Lattice parameter a, minimum direct gap and density of crystals of space group P6_3mc: calculated values

The table lists the lattice parameter a, minimum direct gap and density of 9 crystals of space group P6_3mc, as calculated with rev-vdW-DF2 in CP2K. The mean atomic mass is included for reference and follows from the formula rather than from the calculations.

```
crystal,a (Å),minimum direct gap (eV),density (g/cm³),mean atomic mass (u)
HfS2,3.62,1.9,6.038,80.87
SiC,3.09,3.4,3.188,20.05
WSeS,3.24,1.7,8.404,98.29
PtS2,3.57,1.0,7.408,86.40
CdS,4.20,0.9,4.584,72.23
KSnP,4.07,0.7,3.461,62.93
KSnAs,4.21,0.4,3.973,77.58
KSnSb,4.48,0.4,4.117,93.19
ZrS2,3.67,1.5,3.781,51.78
```

A tendency is seen for the minimum direct gap to fall as the lattice parameter a rises: a larger lattice parameter a mostly goes with a smaller minimum direct gap. One exception is given by HfS2, whose lattice parameter a (3.62 Å) is larger than that of WSeS (3.24 Å) while its minimum direct gap (1.9 eV) is larger than that of WSeS (1.7 eV). For the 3 entries that contain potassium, the mean lattice parameter a comes to 4.25 Å. The other entries give a mean of 3.56 Å.